# Results for sheets that contain tellurium: layer spacing, band gap, mean nearest-neighbour distance and interlayer binding energy

For 9 sheets that contain tellurium, the layer spacing, band gap, mean nearest-neighbour distance and interlayer binding energy were computed with VASP 6.6.1 using PBE+D3(BJ). The values are collected in the table below.

```
crystal                              form  layer spacing (Å)  band gap (eV)  mean nearest-neighbour distance (Å)  binding energy of the two layers (J/m²)
Ce2TeI2               parallel, I over Ce            10.9644          0.000                               3.1454                                     0.26
ZrTeSe            turned 180°, Se over Te             6.9924          0.000                               2.7524                                     0.31
MoTeS             turned 180°, Te over Mo             6.4471          0.000                               2.5177                                     0.58
SnTeSe            turned 180°, Te over Se             7.1677          0.000                               2.8185                                     0.22
ScInTe2S  turned 180°, S over a deeper Te             9.3550          0.268                               2.7565                                     0.38
Sb2Te2Se             parallel, Te over Se            10.8518          0.344                               2.9471                                     0.24
MoTeSe            turned 180°, Se over Mo             6.6139          0.737                               2.5987                                     0.57
Bi2TeSe2             parallel, Se over Se            10.8238          0.912                               2.9419                                     0.22
MoTe2             turned 180°, Te over Te             7.6019          1.061                               2.7182                                     0.36
```

The crystals Sb2Te2Se and Bi2TeSe2 have nearly the same layer spacing (10.8518 Å and 10.8238 Å), yet they differ clearly in band gap, with 0.344 eV and 0.912 eV. Across these crystals, band gap and layer spacing appear to vary independently of one another.